# Calculation of Young's modulus, density, Debye temperature and minimum optical phonon frequency for crystals that contain manganese

For 12 crystals that contain manganese, the Young's modulus, density, Debye temperature and minimum optical phonon frequency were calculated with PET-OMat-S using UPET 0.3.1, and the values are given below.

```
crystal,structure,Young's modulus (GPa),density (g/cm³),elastic Debye temperature (K),min. optical phonon at Γ (cm⁻¹)
MnPtGe,P6_3/mmc,84.10,11.606,219.4,-57
SrMn2O4,I4_1/a,101.93,4.664,404.1,22
Mn2ReSn,Heusler,113.74,12.275,253.3,80
Mn2Pd,P-3m1,143.76,8.228,364.3,91
CaMnCoP2,I-4m2,161.07,4.856,508.3,182
YTa3Mn3Ge6,P6mm,197.24,9.376,375.8,77
MnFe2Ni,P4mm,204.20,8.673,479.2,153
YV3Mn3Ge6,P6mm,236.51,7.154,492.7,105
MnRu3,P4/mmm,297.18,11.228,478.7,118
Mn2FeCo,Pmm2,316.11,8.970,575.7,153
MnCoB2,P2_1/m,378.67,6.999,766.5,192
MnCrB8,C2/m,527.62,4.378,1208.8,244
```

- The highest Debye temperature in the table is found for MnCrB8 (1208.8 K), the lowest for MnPtGe (219.4 K).
- Where the minimum optical phonon frequency is higher, the Debye temperature is mostly higher too.
- An exception is found in Mn2ReSn and SrMn2O4: the minimum optical phonon frequency of Mn2ReSn is higher (80 cm⁻¹ against 22 cm⁻¹), yet its Debye temperature is lower (253.3 K against 404.1 K).

Imaginary phonon frequencies are reported as negative values in the table below. Any structure for which such a value is found is not stable in the given form.